This entry collects maximum atomic spin moments of 13 crystals of two elements. We calculated everything with TPSS, using VASP. Structures come from an earlier relaxation with PBEsol. The mean atomic mass doesn't depend on the calculations at all. It follows from the formula.

```
crystal             mean atomic mass (u)  max. spin moment of an atom (μB)
CoIr3 (Cmmm)                       158.9                               1.4
Ni3Pt (Cu3Au type)                  92.8                               0.7
VPd3 (I4/mmm)                       92.6                               0.9
FeTe (NiAs type)                    91.7                               0.9
CoRu3 (Immm)                        90.5                               1.0
CoRu (R-3m)                         80.0                               1.0
GdNi5 (P6/mmm)                      75.1                               6.7
NbFe2 (P6_3/mmc)                    68.2                               1.3
ZrMn2 (P6_3/mmc)                    67.0                               1.2
Fe13Ge3 (Pm-3m)                     59.0                               2.4
FeNi3 (Cu3Au type)                  58.0                               2.9
Mn5S8 (C2/m)                        40.9                               2.2
Fe3O4 (Fd-3m)                       33.1                               3.5
```

Roughly speaking, maximum atomic spin moment runs against mean atomic mass: a higher mean atomic mass mostly goes with a smaller maximum atomic spin moment. GdNi5 and Mn5S8 don't fit this. The mean atomic mass of GdNi5 is higher (75.1 u vs. 40.9 u), but its maximum atomic spin moment of 6.7 μB is larger than the 2.2 μB of Mn5S8. Same story for CoIr3 versus CoRu3. The mean atomic mass of CoIr3 is higher, 158.9 u compared with 90.5 u, but its maximum atomic spin moment is larger, at 1.4 μB against 1.0 μB for CoRu3. Of all crystals in the table, GdNi5 has the largest maximum atomic spin moment (6.7 μB) and Ni3Pt the smallest maximum atomic spin moment (0.7 μB). The 3 crystals that contain nickel have a mean maximum atomic spin moment of 3.4 μB. For the others the mean is 1.6 μB.